Here we turn to 8 crystals of two elements. Their minimum direct gaps, as calculated with PBE in Elk 10.4.9, are listed in the table that follows. Before these calculations were made, the crystal structures had been relaxed with a different method, rev-vdW-DF2. The mean atomic mass in the table is not a result of the calculations but follows directly from the formula.

```
crystal    structure  minimum direct gap (eV)  mean atomic mass (u)
BN         rock salt                    5.822                  12.4
BN              Fmm2                    4.497                  12.4
BN       zinc blende                    8.816                  12.4
BN          P6_3/mmc                    3.540                  12.4
BN          wurtzite                    8.255                  12.4
WS2         P6_3/mmc                    1.792                  82.7
MoSe2       P6_3/mmc                    1.415                  84.6
PtS2       CdI2 type                    0.694                  86.4
```

The minimum direct gap ranges from 0.694 eV for PtS2 up to 8.816 eV for BN (zinc blende). We can see a general tendency here: where the minimum direct gap is larger, the mean atomic mass is mostly lower.